Results for crystals that contain arsenic: estimated Vickers hardness, longitudinal speed of sound and isotopically pure lattice thermal conductivity at 300 K

Below: estimated Vickers hardness, longitudinal speed of sound and isotopically pure lattice thermal conductivity at 300 K for 11 crystals that contain arsenic, as calculated with PET-OMAD-S in UPET.

```
crystal,estimated Vickers hardness (GPa),longitudinal speed of sound (km/s),"lattice thermal conductivity at 300 K, single isotopes (W/(m K))"
In6SbAs4P (P3m1),2.9,3.72,7
GaAs (Pa-3),5.7,4.39,10
Al2In2SbAs3 (Amm2),4.1,4.33,11
GaIn3As4 (P-43m),4.1,4.07,13
AlIn4As5 (R3m),3.9,4.13,13
Al3As2N (I-4m2),7.0,6.34,15
GaAlAs2 (P3m1),5.4,5.07,30
Al4As3P (I-42m),5.6,5.96,41
AlAs (wurtzite),5.3,5.64,57
AlB2AsP2 (I-4m2),10.9,7.96,110
B3SbAsP (Imm2),14.4,7.13,175
```

The isotopically pure lattice thermal conductivity at 300 K ranged from 7 W/(m K) for In6SbAs4P up to 175 W/(m K) for B3SbAsP. In most cases, a crystal with a higher longitudinal speed of sound also showed a higher isotopically pure lattice thermal conductivity at 300 K. GaAs and GaIn3As4 were one exception. Although GaAs had the higher longitudinal speed of sound (4.39 km/s, against 4.07 km/s for GaIn3As4), its isotopically pure lattice thermal conductivity at 300 K of 10 W/(m K) was lower than the 13 W/(m K) of GaIn3As4. The 4 crystals that contain phosphorus had a mean isotopically pure lattice thermal conductivity at 300 K of 83 W/(m K). The others had a mean of 21 W/(m K).